For 10 crystals with the rock-salt structure I computed the Fermi velocity, net spin moment per atom and degree of spin polarisation near the Fermi level with LDA (VWN) in FLEUR MaX-R8.1, and the results are collected in the table below. Before these calculations, all structures had been relaxed with PBE. The mean atomic mass given in the table is derived from the formula alone.

| crystal | mean Fermi velocity (×10⁵ m/s) | net moment per atom (μB) | degree of spin polarisation (%) | mean atomic mass (u) |
|---|---|---|---|---|
| CrN | 2.24 | 1.0 | 60 | 33.0 |
| MnO | 3.86 | 2.3 | 34 | 35.5 |
| FeO | 2.92 | 2.0 | 94 | 35.9 |
| CoO | 1.30 | 1.4 | 73 | 37.5 |
| MnS | 5.30 | 2.2 | 15 | 43.5 |
| MnSe | 5.07 | 2.2 | 17 | 67.0 |
| NdS | 0.48 | 1.8 | 95 | 88.2 |
| MnTe | 4.82 | 2.2 | 31 | 91.3 |
| NdSe | 0.45 | 1.9 | 95 | 111.6 |
| NdTe | 0.32 | 1.9 | 97 | 135.9 |

As a rough rule in this table, the degree of spin polarisation near the Fermi level is lower for crystals whose Fermi velocity is higher, although not every pair follows it. This does not hold for FeO and CrN: the Fermi velocity of FeO is higher (2.92 ×10⁵ m/s compared with 2.24 ×10⁵ m/s), but its degree of spin polarisation near the Fermi level is higher, 94 % against 60 %. The Fermi velocity is highest for MnS, at 5.30 ×10⁵ m/s, and lowest for NdTe, at 0.32 ×10⁵ m/s.